The following values of maximum atomic spin moment and Fermi velocity were calculated for 10 crystals of two elements with TPSS, using Quantum ESPRESSO 7.5. Prior to these calculations, the structures were relaxed with PBEsol. No calculation is involved in the mean atomic mass, which is determined by the formula.

<table>
<tr><th>crystal</th><th>structure</th><th>max. spin moment of an atom (μB)</th><th>mean atomic mass (u)</th><th>mean Fermi velocity (×10⁵ m/s)</th></tr>
<tr><td>Ni2Pd</td><td>P-3m1</td><td>0.769</td><td>74.6</td><td>2.68</td></tr>
<tr><td>FeCu</td><td>P4/mmm</td><td>2.711</td><td>59.7</td><td>3.88</td></tr>
<tr><td>MoP</td><td>zinc blende</td><td>0.761</td><td>63.5</td><td>2.77</td></tr>
<tr><td>CrN</td><td>rock salt</td><td>2.260</td><td>33.0</td><td>2.35</td></tr>
<tr><td>FePt</td><td>P4/mmm</td><td>3.059</td><td>125.5</td><td>5.46</td></tr>
<tr><td>FeSi</td><td>rock salt</td><td>1.656</td><td>42.0</td><td>3.14</td></tr>
<tr><td>Ni2Pt</td><td>P-3m1</td><td>0.763</td><td>104.2</td><td>3.00</td></tr>
<tr><td>FeNi</td><td>P4/mmm</td><td>2.735</td><td>57.3</td><td>5.22</td></tr>
<tr><td>FeSi</td><td>P6_3/mmc</td><td>1.720</td><td>42.0</td><td>3.39</td></tr>
<tr><td>NiO</td><td>zinc blende</td><td>1.492</td><td>37.3</td><td>2.24</td></tr>
</table>

In most cases, a higher Fermi velocity goes with a larger maximum atomic spin moment. MoP and NiO run against this tendency: MoP has the higher Fermi velocity (2.77 ×10⁵ m/s against 2.24 ×10⁵ m/s), yet its maximum atomic spin moment is smaller (0.761 μB against 1.492 μB). FePt shows the largest maximum atomic spin moment, 3.059 μB, while MoP shows the smallest maximum atomic spin moment, 0.761 μB. For the 5 crystals that contain iron, the mean maximum atomic spin moment is 2.376 μB. For the remaining crystals it is 1.209 μB.